## Calculated maximum atomic spin moment and density of states near the Fermi level of films with (0001) faces

Below are the maximum atomic spin moment and density of states near the Fermi level of 8 films with (0001) faces. All values come from LDA calculations run in FLEUR MaX-R8.1. Before these calculations, all structures were relaxed with PBE.

| crystal | crystal structure | film | max. spin moment of an atom (μB) | DOS within 0.2 eV of the Fermi level (states/eV per atom) |
|---|---|---|---|---|
| FeCo2(0001) | CdI2 type | 6.2 Å | 0.000 | 2.8 |
| Ni(0001) | hcp | 10.2 Å | 0.663 | 2.1 |
| Co2Ru(0001) | CdI2 type | 12.5 Å | 1.447 | 1.7 |
| Mn3Sn(0001) | P6_3/mmc | 6.5 Å | 2.947 | 1.6 |
| Co2Rh(0001) | – | 12 Å, Rh at the surface | 1.736 | 1.2 |
| Co2Ir(0001) | – | 12 Å, Ir at the surface | 1.659 | 1.2 |
| Co2Cu(0001) | – | 12 Å, Cu at the surface | 1.623 | 0.8 |
| Mg2MnAu(0001) | – | 8 Å, Mn at the surface | 4.037 | 0.5 |

As a rule, a larger maximum atomic spin moment goes along with a lower density of states near the Fermi level in this table. Against this trend, Mn3Sn(0001) has a larger maximum atomic spin moment than Co2Cu(0001) (2.947 μB and 1.623 μB), but its density of states near the Fermi level of 1.6 states/eV per atom is higher than the 0.8 states/eV per atom of Co2Cu(0001). Of the crystals listed, 5 contain cobalt. Their mean maximum atomic spin moment is 1.293 μB, while the remaining ones average 2.549 μB. For maximum atomic spin moment, the range runs from 0.000 μB for FeCo2(0001) up to 4.037 μB for Mg2MnAu(0001).